Crystals of space group Cm: volume per atom and bulk modulus

This table holds calculated volume per atom and bulk modulus of 7 crystals of space group Cm. Method: PET-OMat-S, program: UPET 0.3.1. Some of these crystals exist only on paper. Calculations like these do not tell whether all of them can be made.

```
crystal       volume per atom (Å³)  bulk modulus (GPa)
TiWSnTe6                     29.15               16.46
Mg4BeCdTe6                   32.56               36.92
Sr2ZnPdSi6                   19.23               73.41
Ti3NbSi8                     14.57              136.11
HfTiV2Si8                    14.27              141.69
AlGa2In2As4P                 25.28               58.26
TaAl2SbO8                    12.13              173.21
```

TaAl2SbO8 has the highest bulk modulus in the table, 173.21 GPa, and TiWSnTe6 the lowest, 16.46 GPa. Where the volume per atom is larger, the bulk modulus is usually lower. An exception: Mg4BeCdTe6 has a larger volume per atom than TiWSnTe6 (32.56 Å³ against 29.15 Å³), while its bulk modulus is higher (36.92 GPa against 16.46 GPa).